Minimum direct gap, ionisation energy, energy above the bulk and electron affinity in a set of single layers

The minimum direct gap, ionisation energy, energy above the bulk and electron affinity shown for the following 20 single layers were obtained by calculation, with HSE06+D3 as the method and VASP 6.6.1 as the code.

\begin{tabular}{lrrrr}
\hline
crystal & minimum direct gap (eV) & ionisation energy (eV) & energy above the bulk (J/m²) & electron affinity (eV) \\
\hline
GeSbTe3 & 1.7 & 5.22 & 0.2 & 4.01 \\
SbS2 & 2.4 & 5.23 & 0.4 & 3.09 \\
SbSe2 & 2.3 & 5.47 & 0.3 & 3.79 \\
SiS & 1.1 & 5.51 & 0.2 & 4.44 \\
Bi2Te3 & 1.7 & 5.67 & 0.2 & 4.35 \\
InSiTe3 & 1.5 & 5.68 & 0.2 & 4.19 \\
InGeTe3 & 1.7 & 5.69 & 0.2 & 4.08 \\
SiBiTe3 & 2.3 & 5.70 & 0.2 & 3.73 \\
InSbS & 2.6 & 5.79 & 0.2 & 3.22 \\
AsSe2 & 2.8 & 5.82 & 0.2 & 3.19 \\
BiSe2 & 2.1 & 5.87 & 0.3 & 4.02 \\
Al2Se5 & 2.6 & 6.00 & 0.2 & 3.62 \\
HfSe2 & 2.3 & 6.10 & 0.2 & 4.80 \\
WMoS4 & 2.3 & 6.22 & 0.3 & 3.90 \\
FeSn2C6N6 & 5.2 & 6.46 & 0.2 & 1.33 \\
AlIn2Se3 & 2.9 & 6.48 & 0.2 & 3.69 \\
MgPSe3 & 3.1 & 6.58 & 0.2 & 3.49 \\
SiS2 & 3.0 & 7.03 & 0.2 & 4.72 \\
Al2Si4O11 & 6.3 & 8.14 & 0.2 & 1.85 \\
HfW2O8 & 5.5 & 10.16 & 0.4 & 4.78 \\
\hline
\end{tabular}

Crystals with a higher ionisation energy tend to have a larger minimum direct gap as well. One exception is InGeTe3. Its ionisation energy of 5.69 eV is higher than the 5.23 eV of SbS2, but its minimum direct gap, 1.7 eV, is smaller than that of SbS2, 2.4 eV. A further case is HfSe2 compared with InSbS. Although HfSe2 has the higher ionisation energy (6.10 eV versus 5.79 eV), its minimum direct gap is smaller, at 2.3 eV versus 2.6 eV. Compare FeSn2C6N6 (ionisation energy 6.46 eV, minimum direct gap 5.2 eV) with MgPSe3 (ionisation energy 6.58 eV, minimum direct gap 3.1 eV): the first property is nearly equal, the second is not. At 10.16 eV, the ionisation energy of HfW2O8 is the highest in the set. At the other end is GeSbTe3, with 5.22 eV.